Calculations with HSE06 in VASP 6.6.1 give the band gaps of the 13 crystals that contain antimony listed below. The geometries are those obtained by relaxing each crystal with PBE. Unlike the other columns, the mean atomic mass comes from the chemical formula, not from the calculations. Not all of these crystals are necessarily accessible. Calculations like these cannot decide that, and some structures exist only on paper.

```
crystal              band gap (eV)  mean atomic mass (u)
AlSb2As3 (I-4m2)              0.00                 82.54
Sn3Sb4 (P6_3/m)               0.00                120.45
AlInSbAs (Pm)                 0.70                 84.62
Mg3SbAs (C2/m)                0.97                 53.92
Mg3SbAs (Pmm2)                1.03                 53.92
Al5Sb2P3 (R3m)                1.06                 47.14
Cs2K2Ag2BiSb (Pm)             1.43                111.31
Al4SbAs3 (Pmm2)               1.54                 56.81
AgSbO3 (Fd-3m)                1.68                 55.53
Al2SbAs (Pca2_1)              1.91                 62.66
BiSbP2O10 (P-1)               2.73                 39.48
Na2Sr6BiSbO12 (R-3)           3.46                 49.75
NaSbO3 (R-3)                  4.24                 38.55
```

The 4 crystals that contain oxygen have a mean band gap of 3.03 eV, the others one of 0.96 eV. As a rule, though not without exceptions, a larger band gap goes with a lower mean atomic mass in this table. The tendency does not hold for Al2SbAs and Al5Sb2P3. The band gap of Al2SbAs is larger (1.91 eV against 1.06 eV), but its mean atomic mass is higher (62.66 u against 47.14 u).